Density and volume per atom across elemental crystals

For 8 elemental crystals, the table gives the density and volume per atom as calculated with PBE in the unnamed plane-wave code.

| crystal | structure | density (g/cm³) | volume per atom (Å³) |
|---|---|---|---|
| Ge | P2_13 | 6.1 | 19.72 |
| Ge | P42_12 | 4.6 | 26.30 |
| P | I2_13 | 2.1 | 24.33 |
| P | Fm-3m | 2.6 | 20.07 |
| Si | Pmna | 1.8 | 26.62 |
| Se | Pmmm | 4.6 | 28.67 |
| Ca | P4_2/mnm | 1.6 | 42.16 |
| Au | bcc | 18.2 | 18.00 |

Crystals with a larger volume per atom mostly have a lower density. One exception is Se compared with P (I2_13): a larger volume per atom (28.67 Å³ against 24.33 Å³), but a higher density (4.6 g/cm³ against 2.1 g/cm³). Although the volume per atom of Se is larger, its mean atomic mass of 79.0 u against 31.0 u for P (I2_13) more than makes up for it, so Se is the denser of the two. Of all entries, Au has the highest density (18.2 g/cm³) and Ca the lowest density (1.6 g/cm³).

Measured volumes are usually slightly smaller than those from PBE, so its densities are slightly low.